This entry records calculated volume per atom and minimum direct gap for 9 crystals of space group Fm-3m. All values were obtained with PBE as implemented in VASP.

```
crystal     volume per atom (Å³)  minimum direct gap (eV)
Cs2LiInBr6                 34.12                     1.57
YF3                        10.88                     6.06
CsTlBr3                    41.71                     1.00
K2SnCl6                    29.79                     2.45
Cs2ScCuI6                  39.91                     1.75
Cs3Sb                      51.07                     0.97
Cs2TlSbBr6                 42.84                     1.25
K2CuBiI6                   41.87                     1.10
Li6Br3N                    18.27                     2.33
```

- YF3 shows the largest minimum direct gap, 6.06 eV, whereas Cs3Sb shows the smallest, 0.97 eV.
- On the whole, the minimum direct gap is smaller where the volume per atom is larger, though the tendency is not strict.
- Cs2TlSbBr6 and CsTlBr3 run against this tendency. Cs2TlSbBr6 has the larger volume per atom of the two (42.84 Å³ against 41.71 Å³), yet its minimum direct gap is larger (1.25 eV against 1.00 eV).
- Averaged over the 5 crystals that contain caesium, the minimum direct gap is 1.31 eV. For the others the average is 2.98 eV.